Calculated mean nearest-neighbour distance, elastic constant C13 and elastic constant C33 of crystals of space group R3m that contain oxygen

LAMMPS calculations with rigid-ion Morse gave the mean nearest-neighbour distance, elastic constant C13 and elastic constant C33 of the 7 crystals of space group R3m that contain oxygen tabulated below.

```
crystal	mean nearest-neighbour distance (Å)	C13 (GPa)	C33 (GPa)
Mg2Zn3O5	1.97	95	224
MgCoO2	1.98	80	199
MgZn6O7	1.96	102	236
CaMgFe4O8	1.96	123	283
Mg3Al2O6	1.92	114	293
Mg3Zn4O7	1.97	95	223
MgSc2O4	2.03	86	226
```

The mean nearest-neighbour distance ranges from 1.92 Å for Mg3Al2O6 to 2.03 Å for MgSc2O4. Mean nearest-neighbour distance and elastic constant C13 tend to run opposite ways: a larger mean nearest-neighbour distance mostly means a lower elastic constant C13. CaMgFe4O8 is an exception: its mean nearest-neighbour distance is larger than that of Mg3Al2O6 (1.96 Å against 1.92 Å), yet its elastic constant C13 is higher (123 GPa against 114 GPa).